## Values of density, band gap and lattice parameter a in crystals of space group P4/nmm that contain antimony

The table covers 8 crystals of space group P4/nmm that contain antimony. Their density, band gap and lattice parameter a were obtained from calculations with PBEsol in Quantum ESPRESSO.

| crystal | density (g/cm³) | band gap (eV) | a (Å) |
|---|---|---|---|
| LaAgSb2 | 7.975 | 0.0 | 4.377 |
| LaCuSb2 | 7.718 | 0.0 | 4.344 |
| SrCu2Sb2 | 7.010 | 0.0 | 4.517 |
| CsMnSb | 5.436 | 0.6 | 4.577 |
| RbMnSb | 4.909 | 0.7 | 4.562 |
| NaMnSb | 4.809 | 0.3 | 4.315 |
| KMnSb | 4.374 | 0.6 | 4.488 |
| NaCaSb | 3.030 | 0.9 | 5.112 |

Crystals with a larger band gap tend to have a lower density. CsMnSb has a larger band gap than NaMnSb, 0.6 eV against 0.3 eV, but a higher density, 5.436 g/cm³ against 4.809 g/cm³. This runs against the trend. With PBEsol, calculated band gaps usually come out smaller than measured.